For 6 crystals of two elements, the transverse speed of sound and elastic constant C11 given here were calculated with PBE+D3, using GPAW.

```
crystal    structure  transverse speed of sound (km/s)  C11 (GPa)
GaSb        wurtzite                             2.322      92.10
LiHg       CsCl type                             1.328      44.03
LiBr     zinc blende                             1.488      27.72
InS        rock salt                             1.675      79.17
LaSn3     Cu3Au type                             2.022      88.19
CaHg       CsCl type                             1.756      62.27
```

Of all entries, the transverse speed of sound is highest for GaSb and lowest for LiHg, the values being 2.322 km/s and 1.328 km/s respectively. For most pairs of crystals in the table, the one with the higher transverse speed of sound also has the higher elastic constant C11. LiBr and LiHg illustrate that the relation is not strict: LiBr has the higher transverse speed of sound of the two (1.488 km/s against 1.328 km/s), yet the lower elastic constant C11 (27.72 GPa against 44.03 GPa).